## Crystals of space group Fmm2 that contain lead: density and volume per atom

Here are 8 crystals of space group Fmm2 that contain lead. For each one the table gives the density and volume per atom. These are calculated values, from PBE runs in VASP.

| crystal | density (g/cm³) | volume per atom (Å³) |
|---|---|---|
| CdRh2Pb3 | 11.8 | 22.07 |
| Ba6Sr6Pb4S3O | 4.9 | 38.47 |
| K2Na2Pb2PN3 | 4.2 | 24.09 |
| K2Na2Pb2P3N | 3.6 | 29.66 |
| W3GePb5 | 13.9 | 22.05 |
| CdRh2GePb2 | 10.8 | 20.72 |
| Cu2PbP2Cl2 | 4.7 | 23.45 |
| Si3Pb | 4.6 | 26.38 |

On the whole, a crystal with a larger volume per atom has a lower density. This is a tendency, not a law. Ba6Sr6Pb4S3O is an exception. Its volume per atom is larger than that of K2Na2Pb2PN3 (38.47 Å³ against 24.09 Å³). Yet its density is higher: 4.9 g/cm³ against 4.2 g/cm³. Density is mean atomic mass divided by volume per atom. For Ba6Sr6Pb4S3O the mean mass is 114.5 u, and for K2Na2Pb2PN3 it is 61.2 u. So Ba6Sr6Pb4S3O is denser, even with the larger volume per atom.